This table holds calculated values of the formation energy, net spin moment per atom and density of states near the Fermi level for 7 crystals that contain rhodium. The calculations were done in SIESTA at the PBE level. The mean atomic mass is simply worked out from the formula, so it is not a result of the calculations.

| crystal | structure | formation energy (eV/atom) | net moment per atom (μB) | DOS within 0.2 eV of the Fermi level (states/eV per atom) | mean atomic mass (u) |
|---|---|---|---|---|---|
| Fe2CoRh | Cmcm | -0.060 | 2.2 | 0.854 | 68 |
| Co3Rh | Cu3Au type | 0.055 | 1.5 | 1.285 | 70 |
| Co3Rh | R-3m | 0.068 | 1.5 | 1.187 | 70 |
| Co3Rh | P-6m2 | 0.060 | 1.4 | 0.995 | 70 |
| Co2PtRh | Cmmm | 0.001 | 1.2 | 1.307 | 104 |
| Co2PtRh | P3m1 | 0.054 | 1.1 | 1.131 | 104 |
| Ni2Rh3 | C2/m | 0.047 | 0.3 | 1.723 | 85 |

For the net spin moment per atom, the two extremes are Fe2CoRh, at 2.2 μB, and Ni2Rh3, at 0.3 μB. Crystals with a higher mean atomic mass mostly have a smaller net spin moment per atom, although this is a tendency rather than a strict rule. Compare Co2PtRh (Cmmm) with Ni2Rh3. Although the mean atomic mass of Co2PtRh (Cmmm) (104 u) is higher than that of Ni2Rh3 (85 u), the net spin moment per atom of Co2PtRh (Cmmm) (1.2 μB) is larger than that of Ni2Rh3 (0.3 μB).